Computed maximum zone-centre phonon frequency without LO shift and lattice parameter c of crystals of the CdI2 type

The table covers 7 crystals of the CdI2 type. Their maximum zone-centre phonon frequency without LO shift and lattice parameter c were not measured but calculated, using r2SCAN as implemented in VASP.

```
crystal  max. phonon at Γ, no LO shift (cm⁻¹)  c (Å)
Co2Ag                                  260.46  6.515
SrSi2                                  416.64  5.160
Nb2C                                   614.74  4.981
Ta2C                                   650.42  4.946
Ta2N                                   556.24  4.900
Nb2N                                   526.16  4.859
V2C                                    685.09  4.501
```

Where the maximum zone-centre phonon frequency without LO shift was higher, the lattice parameter c was mostly smaller. Nb2C and Nb2N did not fit this. The maximum zone-centre phonon frequency without LO shift of Nb2C was higher (614.74 cm⁻¹ against 526.16 cm⁻¹), but its lattice parameter c, 4.981 Å, was larger than the 4.859 Å of Nb2N. Along V2C 4.501 Å, Nb2C 4.981 Å, Ta2C 4.946 Å, one element moved down its group while the others stayed the same, and the lattice parameter c did not move steadily either way.